Each row gives maximum zone-centre phonon frequency without LO shift, volume per atom, band gap and minimum optical phonon frequency for one of 11 crystals that contain lutetium. The values come from PBE calculations in VASP.

```
crystal                max. phonon at Γ, no LO shift (cm⁻¹)  volume per atom (Å³)  band gap (eV)  min. optical phonon at Γ (cm⁻¹)
Li2LuMg (Heusler)                                       320                  21.9            0.0                           154.44
LuNiSb (half-Heusler)                                   183                  20.6            0.2                           152.99
NaLuO2 (R-3m)                                           485                  13.6            3.6                           124.01
GdLuO3 (P3m1)                                           497                  13.6            3.2                            97.52
LuNi2Ge2 (I4/mmm)                                       261                  15.9            0.0                            69.12
LaLu2YO6 (P-3m1)                                        579                  15.7            3.2                            58.39
LuTlTe2 (R-3m)                                          133                  34.2            0.7                            37.91
Cs2NaLuCl6 (Fm-3m)                                      275                  31.7            5.3                            20.97
CsLuS2O8 (C2/m)                                        1210                  18.7            5.6                           -53.31
LuNbO4 (Cmmm)                                           767                  13.1            2.3                          -186.53
LuAlN2 (I4_1/amd)                                       629                  11.3            1.4                          -245.14
```

In most cases, the crystal with the higher maximum zone-centre phonon frequency without LO shift has the smaller volume per atom. An exception: CsLuS2O8 has a higher maximum zone-centre phonon frequency without LO shift than NaLuO2 (1210 cm⁻¹ against 485 cm⁻¹), yet its volume per atom of 18.7 Å³ is larger than the 13.6 Å³ of NaLuO2. Li2LuMg and LuNi2Ge2 also break the trend. The maximum zone-centre phonon frequency without LO shift is higher for Li2LuMg: 320 cm⁻¹ against 261 cm⁻¹. The volume per atom of Li2LuMg is nevertheless larger than that of LuNi2Ge2, at 21.9 Å³ against 15.9 Å³. The 5 crystals that contain oxygen have a mean volume per atom of 14.9 Å³. The others have a mean of 22.6 Å³. The largest volume per atom is found for LuTlTe2, with 34.2 Å³. The smallest is found for LuAlN2, with 11.3 Å³. In the table below, a phonon frequency with a minus sign is imaginary. The structure is then not stable in the form given.